The table below lists the change in volume per atom, maximum gap near the Fermi level and distance to the site's neighbours of 10 point defects in crystals that contain aluminium. All values were calculated with LDA using CP2K.

| crystal | crystal structure | defect | change in volume (%) | max. gap near the Fermi level (eV) | mean distance to neighbours (Å) |
|---|---|---|---|---|---|
| MgZnAl4O8 | F-43m | F-doped, cell of 28 atoms | 3.179 | 4.142 | 2.07 |
| Al3InO6 | R3 | Sn-doped, cell of 40 atoms | 3.813 | 3.224 | 2.04 |
| Al6SbAs4P | C222 | 25% Te | 3.939 | 0.839 | 2.71 |
| Al3GaIn2Sb6 | Cm | 5.56% Te | 1.014 | 0.427 | 2.82 |
| Al2SbAs | R3m | Se-doped, cell of 28 atoms | -1.715 | 0.931 | 2.53 |
| Al2O3 | R-3c | 4.17% Br | 7.230 | 5.259 | 2.27 |
| AlP | zinc blende | 12.5% Br | 3.566 | 0.583 | 2.93 |
| AlGaIn2O6 | P-6m2 | 5.56% F | 2.223 | 1.663 | 2.07 |
| ZnAl2O4 | spinel | 25% Si | 2.031 | 3.131 | 1.79 |
| AlSb | zinc blende | Cd-doped, cell of 54 atoms | 0.469 | 1.077 | 2.73 |

Among the crystals in the table, Al2O3 with 4.17% Br has the largest maximum gap near the Fermi level (5.259 eV), and Al3GaIn2Sb6 with 5.56% Te has the smallest maximum gap near the Fermi level (0.427 eV). Crystals with a larger maximum gap near the Fermi level tend to have a smaller distance to the site's neighbours. The tendency is not without exceptions. Compare Al2O3 with 4.17% Br with ZnAl2O4 with 25% Si: the maximum gap near the Fermi level of Al2O3 with 4.17% Br, 5.259 eV, is larger than the 3.131 eV of ZnAl2O4 with 25% Si, and yet the distance to the site's neighbours of Al2O3 with 4.17% Br, 2.27 Å, is larger than that of ZnAl2O4 with 25% Si, 1.79 Å.